Tabulated transverse speed of sound, volume per atom and elastic constant C12 of crystals that contain antimony

Listed below are 13 crystals that contain antimony together with their transverse speed of sound, volume per atom and elastic constant C12, as calculated with MACE-MPA-0 using MACE.

```
crystal,transverse speed of sound (km/s),volume per atom (Å³),C12 (GPa)
LiAgSb2O6 (R32),2.591,11.8,92.3
Ba2NbSbO6 (P4/mmm),2.975,15.5,61.2
SbO (Pm-3m),2.053,17.0,90.1
GaBSbP (P3m1),2.932,19.9,60.3
CrPtSb2 (P-3m1),1.864,20.8,74.2
PtSb2 (Pa-3),2.133,23.4,53.0
Ga5SbAs2P2 (R3m),2.627,23.6,40.3
AlGa2SbP2 (P3m1),2.812,23.7,44.0
Al2SbAs (R3m),2.651,26.4,39.6
Nb2Cd3Sb4 (P-43m),1.592,30.1,48.8
GaIn3Sb4 (P-43m),1.873,34.4,35.5
SrCaSb (I4/mmm),2.408,34.8,20.1
GaIn6Sb7 (R3),1.851,35.1,29.4
```

In general, a larger volume per atom goes with a lower elastic constant C12, although the trend is not strict. The comparison of Nb2Cd3Sb4 with Ga5SbAs2P2 departs from the trend: the volume per atom is 30.1 Å³ for Nb2Cd3Sb4 and 23.6 Å³ for Ga5SbAs2P2, but the elastic constant C12 is 48.8 GPa and 40.3 GPa, so Nb2Cd3Sb4 has the higher value. Averaged over the 3 crystals that contain oxygen, the elastic constant C12 is 81.2 GPa. For the remaining crystals the mean is 44.5 GPa.